**Change in volume per atom and distance to the site's neighbours for a set of phosphorus-doped crystals**

For 10 phosphorus-doped crystals, the table gives the change in volume per atom and distance to the site's neighbours as calculated with r2SCAN+D3(BJ). The calculations were run in the unnamed plane-wave code.

<table>
<tr><th>crystal</th><th>crystal structure</th><th>defect</th><th>change in volume (%)</th><th>mean distance to neighbours (Å)</th></tr>
<tr><td>Bi2Sb4Te9</td><td>Cm</td><td>P-doped, cell of 30 atoms</td><td>-2.230</td><td>2.9852</td></tr>
<tr><td>ZrPdSn</td><td>half-Heusler</td><td>P-doped, cell of 24 atoms</td><td>-1.778</td><td>2.6364</td></tr>
<tr><td>Sb2Te2Se</td><td>R-3m</td><td>P-doped, cell of 35 atoms</td><td>-1.841</td><td>2.6135</td></tr>
<tr><td>TiS3</td><td>P2_1/m</td><td>P-doped, cell of 32 atoms</td><td>-0.314</td><td>2.5756</td></tr>
<tr><td>ZrSeS</td><td>C2/m</td><td>P-doped, cell of 36 atoms</td><td>-0.954</td><td>2.5490</td></tr>
<tr><td>TaBiO4</td><td>P-1</td><td>P-doped, cell of 24 atoms</td><td>5.302</td><td>2.5117</td></tr>
<tr><td>Cd2SeS</td><td>P-4m2</td><td>P-doped, cell of 32 atoms</td><td>-0.060</td><td>2.4926</td></tr>
<tr><td>NbWMo2S8</td><td>Pm</td><td>P-doped, cell of 36 atoms</td><td>-0.534</td><td>2.4082</td></tr>
<tr><td>LiAsSe2</td><td>C2/m</td><td>P-doped, cell of 32 atoms</td><td>-0.485</td><td>2.3263</td></tr>
<tr><td>ScAlGa4N6</td><td>Cm</td><td>P-doped, cell of 36 atoms</td><td>3.471</td><td>2.2879</td></tr>
</table>

As a rule, a larger distance to the site's neighbours goes with a smaller change in volume per atom in this table, with some exceptions. Compare P-doped TaBiO4 and P-doped LiAsSe2: the distance to the site's neighbours is larger for P-doped TaBiO4 (2.5117 Å, against 2.3263 Å), but the change in volume per atom is larger (5.302 %, against -0.485 %).

P-doped TiS3 and P-doped NbWMo2S8 go against the tendency as well: P-doped TiS3 has the larger distance to the site's neighbours (2.5756 Å against 2.4082 Å), yet its change in volume per atom of -0.314 % is larger than the -0.534 % of P-doped NbWMo2S8. Of all the crystals here, P-doped Bi2Sb4Te9 has the largest distance to the site's neighbours (2.9852 Å), while P-doped ScAlGa4N6 has the smallest (2.2879 Å).